**Minimum direct gaps for a set of crystals of space group P-3m1**

The table lists the minimum direct gaps of 9 crystals of space group P-3m1, calculated with r2SCAN in GPAW. The geometries come from an earlier relaxation with r2SCAN+D3(BJ). The column of mean atomic mass is derived from the formula and is not a result of the calculations.

| crystal | minimum direct gap (eV) | mean atomic mass (u) |
|---|---|---|
| TiSnSe4 | 0.4 | 80 |
| ZrSn3Se8 | 0.5 | 90 |
| WMoSe2S2 | 1.4 | 84 |
| HfSn3Se8 | 0.6 | 97 |
| CdH2O2 | 2.6 | 29 |
| SiH | 2.4 | 15 |
| GeSn3Se8 | 0.7 | 88 |
| GeSnSe4 | 0.7 | 85 |
| ZrPt3S8 | 1.1 | 78 |

The minimum direct gap ranges from 0.4 eV for TiSnSe4 to 2.6 eV for CdH2O2. A larger minimum direct gap generally goes with a lower mean atomic mass. An exception: GeSn3Se8, with a larger minimum direct gap than TiSnSe4 (0.7 eV against 0.4 eV), has a mean atomic mass of 88 u, which is higher than the 80 u of TiSnSe4. The 6 crystals that contain selenium have a mean minimum direct gap of 0.7 eV. The others have a mean of 2.0 eV.